This table holds calculated density and formation energy for 13 crystals of two elements. The method is PET-MAD-S 1.6+D3(BJ), and the program is UPET.

```
crystal             density (g/cm³)  formation energy (eV/atom)
CdCl2 (CdI2 type)             4.113                       -1.42
BiF3 (Fm-3m)                  9.586                       -2.46
TiBr4 (P2/c)                  4.130                       -1.56
GaSe (R3m)                    5.062                       -0.69
SiC (P3m1)                    3.250                       -0.36
HgF2 (rutile)                 7.946                       -1.59
Ge3Sn (P-6m2)                 5.430                        0.05
InS (Pnnm)                    5.111                       -0.77
In2Te5 (Cmc2_1)               5.956                       -0.32
Si3N4 (I-43d)                 3.511                       -1.28
GaAs (zinc blende)            5.351                       -0.44
B6As (R-3m)                   3.639                       -0.21
ZnS (P6_3mc)                  4.197                       -1.06
```

The density and the formation energy vary here without any clear connection. The formation energy ranges from -2.46 eV/atom for BiF3 up to 0.05 eV/atom for Ge3Sn.